## Maximum atomic spin moments in a set of crystals that contain fluorine

Using r2SCAN in VASP 6.6.1, the maximum atomic spin moments were calculated for 16 crystals that contain fluorine, and these values make up the table below. For the structures, I used geometries that had been relaxed earlier with PBE+U. It should be said that the mean atomic mass does not come from the calculations but simply from the formula of each crystal.

```
crystal               max. spin moment of an atom (μB)  mean atomic mass (u)
Na2MgFeF7 (Imma)                                   4.3                    24
V2Fe2O3F9 (P1)                                     4.1                    27
Cr4OF11 (C2)                                       2.9                    27
LiGaFeF6 (P321)                                    3.7                    27
KFe3F10 (Pma2)                                     4.3                    28
NbCoF6 (P4_2/mcm)                                  2.8                    33
Sr2MgMn2F10 (C2/m)                                 4.6                    33
SrCaNiF6 (Aea2)                                    1.8                    33
K3CdFe2F9 (P4/mmm)                                 3.7                    34
RbK2CoF5 (P4/mbm)                                  2.7                    35
CsK2Co2F9 (P6_3/mmc)                               3.2                    36
RbCrIn2F10 (Pmma)                                  2.9                    40
Rb3FeF5 (P4/mbm)                                   3.7                    45
Cs2KCrF6 (Fm-3m)                                   2.9                    47
CrTl2FeF7 (Imma)                                   3.8                    59
FePb2O3F (P4/nmm)                                  4.0                    77
```

The maximum atomic spin moment does not follow the mean atomic mass in any obvious pattern across this set of crystals. At 4.6 μB, the maximum atomic spin moment of Sr2MgMn2F10 is the largest in the table, whereas SrCaNiF6 has the smallest maximum atomic spin moment, with 1.8 μB. However, such calculations say nothing about whether all of these crystals can be made, and some exist only as theoretical structures.